This table holds distance to the site's neighbours and change in volume per atom for 12 point defects in crystals that contain platinum. The calculations used SevenNet-0 as implemented in SevenNet 0.13.0.

| crystal | crystal structure | defect | mean distance to neighbours (Å) | change in volume (%) |
|---|---|---|---|---|
| Al2Cu3Pt5 | C2/m | Au-doped, cell of 30 atoms | 2.762 | 0.7 |
| VPt3 | I4/mmm | Pd-doped, cell of 32 atoms | 2.769 | -0.1 |
| Ca2PtO4 | Pbam | S-doped, cell of 28 atoms | 2.371 | 5.1 |
| Fe4CoNi2Pt | P4/mmm | Ga-doped, cell of 32 atoms | 2.662 | 0.7 |
| PtSi | Pnma | 6.25% Zr | 2.846 | 1.6 |
| V3Pt | Pm-3n | 4.17% Hf | 2.858 | 2.2 |
| ZrTiPt6 | P6_3/mmc | Sc-doped, cell of 32 atoms | 2.870 | 0.7 |
| Pt2SiGe | Pmma | As-doped, cell of 32 atoms | 2.661 | 0.3 |
| Pt | fcc | Bi-doped, cell of 27 atoms | 2.919 | 2.1 |
| Ga3Pt2 | P-3m1 | 11.1% Cd | 2.797 | 2.5 |
| SrPt3P | P4/nmm | La-doped, cell of 30 atoms | 3.284 | 0.1 |
| Al3Pt2 | P-3m1 | Ga-doped, cell of 30 atoms | 2.648 | 0.5 |

Across the table, the change in volume per atom ranges from -0.1 % for Pd-doped VPt3 to 5.1 % for S-doped Ca2PtO4. There is no clear trend between distance to the site's neighbours and change in volume per atom among these crystals. Pd-doped VPt3 and Ga3Pt2 with 11.1% Cd match closely in distance to the site's neighbours, at 2.769 Å and 2.797 Å. In change in volume per atom they differ clearly, at -0.1 % and 2.5 %.